# Computed lattice parameter a and band gap of crystals of space group P31m

I computed lattice parameter a and band gap for 10 crystals of space group P31m with rev-vdW-DF2, using CP2K 2026.2. The results are in the table.

| crystal | a (Å) | band gap (eV) |
|---|---|---|
| Y3Al2InN6 | 6.1863 | 1.097 |
| ZrHfBr3Cl3 | 6.5902 | 0.000 |
| Hf3SeS5 | 6.2770 | 0.866 |
| Ta2Nb3WC3N3 | 5.1873 | 0.000 |
| Sc3Al2InN6 | 5.9183 | 2.050 |
| CdHg5S6 | 7.3178 | 0.000 |
| Hf3Se5S | 6.4339 | 0.578 |
| B6AsP2N3 | 5.0813 | 0.630 |
| Al2Ga3InN6 | 5.6215 | 1.916 |
| Ta2WMo3C3N3 | 5.0820 | 0.000 |

The lattice parameter a ranges from 5.0813 Å for B6AsP2N3 to 7.3178 Å for CdHg5S6. There is no obvious link between the band gap and the lattice parameter a in these data. 6 crystals contain nitrogen. Their lattice parameter a averages 5.5128 Å, against 6.6547 Å for the remaining ones.